# Computed longitudinal speed of sound, elastic constant C12 and minimum direct gap for a set of crystals that contain caesium

Calculations with r2SCAN in the unnamed code provide the longitudinal speed of sound, elastic constant C12 and minimum direct gap of 6 crystals that contain caesium, which are set out in the table below.

```
crystal           structure  longitudinal speed of sound (km/s)  C12 (GPa)  minimum direct gap (eV)
CsPbBr3    cubic perovskite                                 2.7          7                      2.0
CsPbCl3    cubic perovskite                                 3.1          8                      2.5
CsLiWO4               F-43m                                 3.6         31                      5.1
CsLiMoO4              F-43m                                 4.1         31                      5.1
CsLiCrO4              F-43m                                 4.3         33                      3.3
CsScMo2O8             P-3m1                                 4.0         38                      4.1
```

The elastic constant C12 and the longitudinal speed of sound broadly move together in this set, so that crystals with a higher elastic constant C12 mostly show a higher longitudinal speed of sound as well. CsScMo2O8 runs against this tendency: its elastic constant C12 of 38 GPa is higher than that of CsLiMoO4 (31 GPa), yet its longitudinal speed of sound, 4.0 km/s, is lower than the 4.1 km/s found for CsLiMoO4.